The table lists 10 point defects in crystals that contain fluorine together with their gap between filled and empty levels, maximum atomic spin moment and maximum shift of a host atom. All values were calculated with PBEsol in Quantum ESPRESSO.

| crystal | crystal structure | defect | gap between filled and empty levels (eV) | max. spin moment of an atom (μB) | max. shift of a host atom (Å) |
|---|---|---|---|---|---|
| ZrPbS2F2 | – | Zr-on-Pb antisite, sheet, cell of 24 atoms | 0.000 | 0.521 | 0.132 |
| TiInF4 | P-43m | In vacancy, cell of 23 atoms | 0.000 | 0.473 | 0.097 |
| CaF2 | fluorite | Ca vacancy, cell of 23 atoms | 0.000 | 0.182 | 0.153 |
| LiNbF6 | R-3 | Cu interstitial, −2% biaxial strain in the (0001) plane, cell of 33 atoms | 0.027 | 0.125 | 0.369 |
| Li6MgF8 | Fm-3m | Li vacancy, cell of 29 atoms | 0.000 | 0.121 | 0.133 |
| CsF | rock salt | Cs vacancy, cell of 31 atoms | 0.000 | 0.073 | 0.183 |
| Tl2SiF6 | Fm-3m | F vacancy, cell of 35 atoms | 0.287 | 0.052 | 0.104 |
| AlF3 | R-3c | F vacancy, cell of 31 atoms | 1.236 | 0.039 | 0.079 |
| LiF | rock salt | Li interstitial, cell of 33 atoms | 0.876 | 0.032 | 0.617 |
| BaLiF3 | cubic perovskite | F vacancy, cell of 39 atoms | 0.654 | 0.031 | 0.060 |

Compare any two crystals in the table. In most cases, the one with the larger maximum atomic spin moment has the smaller gap between filled and empty levels. An exception to the trend: the Cu interstitial in LiNbF6 has a larger maximum atomic spin moment than the Cs vacancy in CsF (0.125 μB against 0.073 μB), but a larger gap between filled and empty levels (0.027 eV against 0.000 eV).